# Density of states near the Fermi level, defect formation energy and maximum shift of a host atom for a set of platinum vacancies in crystals that contain sulfur

Each row of the table below is one of 10 platinum vacancies in crystals that contain sulfur. The columns give the density of states near the Fermi level, defect formation energy and maximum shift of a host atom, which we calculated with PBE+D3(BJ) in VASP 6.6.1.

| crystal | crystal structure | defect | DOS within 0.4 eV of the Fermi level (states/eV per atom) | defect formation energy (eV) | max. shift of a host atom (Å) |
|---|---|---|---|---|---|
| Pt2TeSe2S | Pm | Pt vacancy (next to 2 S, 3 Se and 1 Te), cell of 23 atoms | 0.35 | 1.88 | 0.34 |
| PtTeS | P3m1 | Pt vacancy, cell of 26 atoms | 0.36 | 1.90 | 0.46 |
| Pt2TeS3 | P3m1 | Pt vacancy (next to 3 S and 3 Te), cell of 23 atoms | 0.29 | 2.20 | 0.43 |
| Pt3Se5S | P3m1 | Pt vacancy (site 2 of 3), cell of 35 atoms | 0.33 | 2.66 | 0.20 |
| Pt3Te2Se3S | P3m1 | Pt vacancy (next to 6 Se), cell of 35 atoms | 0.38 | 2.77 | 0.18 |
| Pt5Se6S4 | Cm | Pt vacancy (site 2 of 5), cell of 29 atoms | 0.33 | 3.05 | 0.20 |
| Pt3Se4S2 | C2/m | Pt vacancy (next to 4 S and 2 Se), cell of 26 atoms | 0.36 | 3.08 | 0.27 |
| TaPt3Se7S | P3m1 | Pt vacancy (site 2 of 3), cell of 35 atoms | 0.49 | 3.20 | 0.09 |
| Pt2Sn2Se7S | P3m1 | Pt vacancy (next to 3 S and 3 Se), cell of 35 atoms | 0.33 | 3.41 | 0.26 |
| Zr2Pt3Se7S3 | P3m1 | Pt vacancy (site 1 of 3), cell of 44 atoms | 0.35 | 3.66 | 0.16 |

The largest maximum shift of a host atom in the table belonged to the Pt vacancy in PtTeS, with 0.46 Å, and the smallest to the Pt vacancy in TaPt3Se7S, with 0.09 Å. Next we compared the defect formation energy with the maximum shift of a host atom. Crystals with a higher defect formation energy mostly had a smaller maximum shift of a host atom, though not in every case. Not all crystals followed this. Compared with the Pt vacancy in Pt3Te2Se3S, the Pt vacancy in Pt2Sn2Se7S had a higher defect formation energy, 3.41 eV against 2.77 eV, and still a larger maximum shift of a host atom, 0.26 Å against 0.18 Å. Averaged over the 4 crystals that contain tellurium, the maximum shift of a host atom was 0.35 Å. Averaged over the others, it was 0.20 Å. All defects were treated as neutral, and their energies were given for atoms exchanged with the pure elements.